Using MACE-MPA-0 in MACE, we calculated the density and volume per atom of 8 crystals that contain carbon, and the results are listed below. The mean atomic mass is not a calculated result. It follows directly from the formula.

```
crystal	structure	density (g/cm³)	mean atomic mass (u)	volume per atom (Å³)
Cr4CN3	Pmmm	6.5	32.8	8.34
Cr3C2	Pnma	7.0	36.0	8.56
Cr4AlGaC2	P-6m2	6.1	41.1	11.13
ZrTiCN	R3m	6.1	41.3	11.27
LuFeBC	P4mm	9.0	63.4	11.67
Zr2Nb3C2N3	I4mm	7.5	52.7	11.70
ZrHfCN	P1	9.9	73.9	12.37
HfNbCN	P-6m2	9.1	74.4	13.60
```

- Crystals with a higher mean atomic mass tend to have a larger volume per atom as well, though there are exceptions.
- Counterexample: LuFeBC, mean atomic mass 63.4 u, volume per atom 11.67 Å³, against Zr2Nb3C2N3, mean atomic mass 52.7 u, volume per atom 11.70 Å³. The mean atomic mass is higher for LuFeBC, the volume per atom smaller.
- The 3 crystals that contain chromium have a mean volume per atom of 9.34 Å³. The rest average 12.12 Å³.